### Band gaps in a set of crystals that contain antimony

The band gaps shown for the following 8 crystals that contain antimony were obtained by calculation, with PBEsol as the method and Quantum ESPRESSO as the code. The structures used here come from an earlier relaxation with LDA. Unlike the other columns, the mean atomic mass is taken from the formula, not calculated.

```json
[
  {"crystal": "InSb", "structure": "zinc blende", "band gap (eV)": 0.0, "mean atomic mass (u)": 118.29},
  {"crystal": "Ga6Sb5As", "structure": "P3m1", "band gap (eV)": 0.0, "mean atomic mass (u)": 91.84},
  {"crystal": "InBSbP", "structure": "P3m1", "band gap (eV)": 0.2, "mean atomic mass (u)": 69.59},
  {"crystal": "GaBSbAs", "structure": "R3m", "band gap (eV)": 0.5, "mean atomic mass (u)": 69.30},
  {"crystal": "Ba2SbPS6", "structure": "Fm-3m", "band gap (eV)": 0.0, "mean atomic mass (u)": 61.98},
  {"crystal": "TaSbO5", "structure": "Pm", "band gap (eV)": 1.5, "mean atomic mass (u)": 54.67},
  {"crystal": "TaVSb2O10", "structure": "Cm", "band gap (eV)": 1.2, "mean atomic mass (u)": 45.39},
  {"crystal": "Li2TaSbO6", "structure": "R3", "band gap (eV)": 3.3, "mean atomic mass (u)": 41.26}
]
```

In most cases, a crystal whose band gap is larger has a lower mean atomic mass. The trend does not hold for InBSbP and Ba2SbPS6. Although InBSbP has a larger band gap (0.2 eV versus 0.0 eV), its mean atomic mass is higher, at 69.59 u compared with 61.98 u.

As is common for PBEsol, the calculated band gaps are likely smaller than measured ones. Some of these crystals exist only on paper, and calculations of this kind do not show which of them can be made.